# The minimum direct gaps of crystals that contain silicon

For 12 crystals that contain silicon, the minimum direct gaps were calculated with PBE0 using VASP, and the results are gathered in the following table. The crystal structures used in these calculations had previously been relaxed with PBEsol. The mean atomic mass listed in the table is not a result of the calculations but follows directly from the chemical formula.

```
crystal           mean atomic mass (u)  minimum direct gap (eV)
Si3N4 (Fd-3m)                       20                     5.54
Si7Ge (Amm2)                        34                     1.96
Si2GeN4 (Imma)                      26                     3.99
SiGeO4 (Cmmm)                       27                     5.90
SiO2 (Fddd)                         20                     8.27
SiGeSn2O8 (Pmmm)                    39                     3.69
SiGe (wurtzite)                     50                     1.78
TiSiO4 (Pmmm)                       23                     3.61
SiSe2 (P3_121)                      62                     3.21
SiGe15 (Pm)                         70                     1.31
ZrSiO4 (Pmmm)                       31                     3.95
TiSi2C3 (P3m1)                      23                     2.77
```

Within this set, SiO2 has the largest minimum direct gap, at 8.27 eV, whereas SiGe15 has the smallest minimum direct gap, at 1.31 eV. Broadly speaking, the minimum direct gap falls as the mean atomic mass rises in this set, so that crystals with a higher mean atomic mass mostly show a smaller minimum direct gap. An exception can be seen in ZrSiO4 compared with TiSi2C3, since ZrSiO4 has a higher mean atomic mass (31 u as opposed to 23 u) but a larger minimum direct gap (3.95 eV as opposed to 2.77 eV).